Results for point defects in crystals that contain tellurium: change in volume per atom, substitution energy and distance to the site's neighbours

We calculate the change in volume per atom, substitution energy and distance to the site's neighbours of 8 point defects in crystals that contain tellurium with PBE, using GPAW 26.7.0, and collect the values in the table below.

| crystal | crystal structure | defect | change in volume (%) | substitution energy (eV) | mean distance to neighbours (Å) |
|---|---|---|---|---|---|
| Zn6TeS5 | Cm | Ga-doped, cell of 24 atoms | 2.1 | 1.2 | 2.54 |
| Cd2TeSe | P-4m2 | As-doped, cell of 32 atoms | -0.3 | 1.8 | 2.62 |
| Pd2Te2SeS | Pm | I-doped, cell of 24 atoms | 3.4 | 0.5 | 2.80 |
| ZnTe | zinc blende | In-doped, cell of 32 atoms | 2.6 | 1.2 | 2.94 |
| ZnHgTeSe | Pmm2 | Br-doped, cell of 32 atoms | 0.8 | -0.2 | 2.96 |
| Al2CdTe4 | I-4 | Pb-doped, cell of 35 atoms | 2.5 | 1.3 | 3.03 |
| GaInTe2 | R-3m | Sn-doped, cell of 28 atoms | 1.8 | 0.1 | 3.11 |
| Ca3TeC | Pm-3m | Bi-doped, cell of 35 atoms | -0.2 | 0.6 | 3.52 |

The largest change in volume per atom belongs to I-doped Pd2Te2SeS (3.4 %), the smallest to As-doped Cd2TeSe (-0.3 %). Across these crystals, knowing the change in volume per atom tells little about the distance to the site's neighbours.

The defect energies refer to neutral defects, with atoms exchanged with the pure elements.